This table gives calculated transverse speed of sound and linear thermal expansion coefficient at 300 K for 10 crystals of space group Cm. The calculations used r2SCAN and were run in VASP 6.6.1.

| crystal | transverse speed of sound (km/s) | linear thermal expansion at 300 K (×10⁻⁶/K) |
|---|---|---|
| In3SbAsP | 2.289 | 5.0 |
| Ga3SbAsP | 2.982 | 5.9 |
| GaIn3N4 | 3.114 | 3.7 |
| GaInN2 | 3.440 | 3.7 |
| Al3SbAsP | 3.448 | 3.9 |
| Ga3InN4 | 3.806 | 3.7 |
| Ga3AlN4 | 4.613 | 3.2 |
| B3SbAsP | 5.024 | 3.9 |
| GaAlN2 | 5.050 | 3.1 |
| GaAl3N4 | 5.622 | 2.9 |

The largest linear thermal expansion coefficient at 300 K belongs to Ga3SbAsP (5.9 ×10⁻⁶/K), the smallest to GaAl3N4 (2.9 ×10⁻⁶/K). As a rule, though with some exceptions, the transverse speed of sound is lower for crystals whose linear thermal expansion coefficient at 300 K is larger.

Against this tendency, the transverse speed of sound of B3SbAsP is higher than that of GaIn3N4, 5.024 km/s as opposed to 3.114 km/s, even though B3SbAsP has the larger linear thermal expansion coefficient at 300 K of the two (3.9 ×10⁻⁶/K as opposed to 3.7 ×10⁻⁶/K). The 4 crystals that contain phosphorus have a mean linear thermal expansion coefficient at 300 K of 4.7 ×10⁻⁶/K, compared with 3.4 ×10⁻⁶/K for the rest.